I calculated the Young's modulus, bulk modulus and mean nearest-neighbour distance of 19 crystals of three elements with MACE-MPA-0, using MACE 0.3.16, and the values are collected in the table below.

```
crystal    structure  Young's modulus (GPa)  bulk modulus (GPa)  mean nearest-neighbour distance (Å)
MnCoGe2       P6/mmm                  194.3                 133                                2.450
Ba3FeN3       P6_3/m                   59.2                  45                                2.200
ZrAlFe4         Pmma                  174.7                 155                                2.510
MoTeO6        P4/mmm                  263.6                 165                                1.915
TaMo5N6         C2/m                  496.5                 402                                2.174
MgCo4O5          R3m                  118.1                 142                                1.997
TaSi3C4        P-43m                  205.5                 152                                1.938
V2Zn3Al3        C222                  130.0                 114                                2.596
Fe2CoPd         Amm2                  146.1                 156                                2.549
MgZn2Se3        Imm2                   58.0                  52                                2.508
ZrHf3Si4          Pc                  256.7                 158                                2.566
Ru2SiGe       P2_1/m                  269.0                 194                                2.472
Na3TlTe3       Pm-3m                   22.0                  23                                3.174
Nb6CN2         P-31m                  244.9                 252                                2.179
TaNbAl6           C2                  281.7                 161                                2.666
Fe3Co2Ni7       Pmmm                  257.2                 202                                2.491
K2Pd3Te4        Fddd                   12.1                  19                                2.905
SrPbSe2         R-3m                   61.0                  41                                3.136
Ag3AuSn4        C2/m                   24.2                  53                                2.848
```

- TaMo5N6 comes out on top in Young's modulus at 496.5 GPa, while K2Pd3Te4 sits at the bottom with 12.1 GPa.
- Where the Young's modulus is higher, the bulk modulus is mostly higher as well.
- One case that goes against this is TaNbAl6 and Nb6CN2: TaNbAl6 has the higher Young's modulus of the two (281.7 GPa against 244.9 GPa), yet its bulk modulus of 161 GPa is lower than the 252 GPa of Nb6CN2.
- Split by whether they contain tantalum, the crystals give mean Young's moduli of 327.9 GPa (those 3) and 143.2 GPa (the rest).